Point defects in crystals that contain fluorine: maximum atomic spin moment and maximum gap near the Fermi level

All values in the following table come from r2SCAN calculations in VASP 6.6.1 and give the maximum atomic spin moment and maximum gap near the Fermi level of 12 point defects in crystals that contain fluorine.

```
crystal     crystal structure                                       defect  max. spin moment of an atom (μB)  max. gap near the Fermi level (eV)
Ba3CaCl4F4               I4mm  Cl vacancy (13-fold site), cell of 23 atoms                              0.02                                 4.5
LiF                 rock salt                 Li vacancy, cell of 53 atoms                              0.09                                10.4
Cs2SiF6                 Fm-3m                   Ga-doped, cell of 36 atoms                              0.13                                 7.9
ZnF2                     Pbcn                 Zn vacancy, cell of 23 atoms                              0.14                                 4.8
PbClF                  P4/nmm                   Se-doped, cell of 24 atoms                              0.50                                 2.3
BaIF                   P4/nmm                                        25% S                              0.52                                 3.1
BaAlBO3F2               P-62c                                     16.7% La                              0.64                                 7.1
MgF2                   P3_121                                      16.7% O                              0.75                                 3.3
CrF3                     R-3c                   Mn-doped, cell of 32 atoms                              3.78                                 1.6
KMnF3        cubic perovskite                   Cu-doped, cell of 40 atoms                              4.57                                 2.6
MnSb2F12                    –                              16.7% Sn, sheet                              4.57                                 3.0
LiMnF3                    R-3                   Pb-doped, cell of 40 atoms                              4.60                                 1.8
```

There is a general tendency for the maximum gap near the Fermi level to be smaller in crystals whose maximum atomic spin moment is larger, with some exceptions. The tendency does not hold for MgF2 with 16.7% O and Se-doped PbClF. Although the maximum atomic spin moment of MgF2 with 16.7% O is larger (0.75 μB against 0.50 μB), its maximum gap near the Fermi level is larger than that of Se-doped PbClF (3.3 eV against 2.3 eV).